Lattice parameter a, longitudinal speed of sound and minimum optical phonon frequency of crystals of space group Pmm2

The following table contains calculated lattice parameter a, longitudinal speed of sound and minimum optical phonon frequency for 12 crystals of space group Pmm2. All calculations used PET-MAD-S 1.6+D3(BJ) and were run in UPET 0.3.1.

```json
[
  {"crystal": "Al4As3P", "a (Å)": 3.9612, "longitudinal speed of sound (km/s)": 6.1, "min. optical phonon at Γ (cm⁻¹)": 89},
  {"crystal": "Al6Sb2As3P", "a (Å)": 4.0798, "longitudinal speed of sound (km/s)": 5.5, "min. optical phonon at Γ (cm⁻¹)": 54},
  {"crystal": "Be2Cd2SeS3", "a (Å)": 3.7157, "longitudinal speed of sound (km/s)": 5.0, "min. optical phonon at Γ (cm⁻¹)": 34},
  {"crystal": "Be3HgSe2S2", "a (Å)": 3.6330, "longitudinal speed of sound (km/s)": 5.0, "min. optical phonon at Γ (cm⁻¹)": 28},
  {"crystal": "GaInAsP", "a (Å)": 4.0402, "longitudinal speed of sound (km/s)": 4.8, "min. optical phonon at Γ (cm⁻¹)": 74},
  {"crystal": "Mg2Cd2SeS3", "a (Å)": 4.1038, "longitudinal speed of sound (km/s)": 4.6, "min. optical phonon at Γ (cm⁻¹)": 45},
  {"crystal": "Zn2Cd2SeS3", "a (Å)": 3.9669, "longitudinal speed of sound (km/s)": 4.4, "min. optical phonon at Γ (cm⁻¹)": 38},
  {"crystal": "Zn3HgSe2S2", "a (Å)": 3.9420, "longitudinal speed of sound (km/s)": 4.1, "min. optical phonon at Γ (cm⁻¹)": 20},
  {"crystal": "AlGaIn2Sb4", "a (Å)": 4.4545, "longitudinal speed of sound (km/s)": 3.8, "min. optical phonon at Γ (cm⁻¹)": 43},
  {"crystal": "Zn3HgTe2Se2", "a (Å)": 4.1874, "longitudinal speed of sound (km/s)": 3.6, "min. optical phonon at Γ (cm⁻¹)": 26},
  {"crystal": "Cd3HgSe2S2", "a (Å)": 4.2381, "longitudinal speed of sound (km/s)": 3.5, "min. optical phonon at Γ (cm⁻¹)": 22},
  {"crystal": "Cd2Hg2SeS3", "a (Å)": 4.2065, "longitudinal speed of sound (km/s)": 3.4, "min. optical phonon at Γ (cm⁻¹)": 18}
]
```

In most cases, a crystal whose longitudinal speed of sound is higher also has a minimum optical phonon frequency that is higher. The trend does not hold for Be3HgSe2S2 and AlGaIn2Sb4. The longitudinal speed of sound is higher for Be3HgSe2S2 (5.0 km/s) than for AlGaIn2Sb4 (3.8 km/s), but the minimum optical phonon frequency of Be3HgSe2S2, 28 cm⁻¹, is lower than the 43 cm⁻¹ of AlGaIn2Sb4. The same departure from the trend is seen for Be2Cd2SeS3 and Mg2Cd2SeS3: the longitudinal speed of sound is higher for Be2Cd2SeS3 (5.0 km/s) than for Mg2Cd2SeS3 (4.6 km/s), but the minimum optical phonon frequency of Be2Cd2SeS3 (34 cm⁻¹) is lower than that of Mg2Cd2SeS3 (45 cm⁻¹). Al4As3P shows the highest longitudinal speed of sound of all entries, 6.1 km/s. At the other end of the range lies Cd2Hg2SeS3, with 3.4 km/s.